This table contains 8 crystals that contain oxygen together with their density of states near the Fermi level and maximum atomic spin moment, each calculated with revPBE as implemented in FLEUR MaX-R8.1. The structures used in these calculations had previously been relaxed with PBE.

| crystal | DOS within 0.2 eV of the Fermi level (states/eV per atom) | max. spin moment of an atom (μB) |
|---|---|---|
| YTiO3 (P3m1) | 0.4 | 0.81 |
| NiO (rock salt) | 0.4 | 1.53 |
| Sr2RuSnO6 (C2/m) | 0.5 | 1.29 |
| VO2 (P4_2/mnm) | 0.5 | 0.95 |
| CoO (rock salt) | 2.0 | 2.60 |
| ZnCuO2 (P-6m2) | 0.5 | 0.00 |
| Ba2CaOsO6 (Fm-3m) | 0.5 | 1.03 |
| Ba2TaFeO6 (P4/mmm) | 0.2 | 3.61 |

Ba2TaFeO6 has the largest maximum atomic spin moment of all entries, 3.61 μB, while ZnCuO2 has the smallest maximum atomic spin moment, 0.00 μB. The data give no indication of a systematic dependence of the maximum atomic spin moment on the density of states near the Fermi level.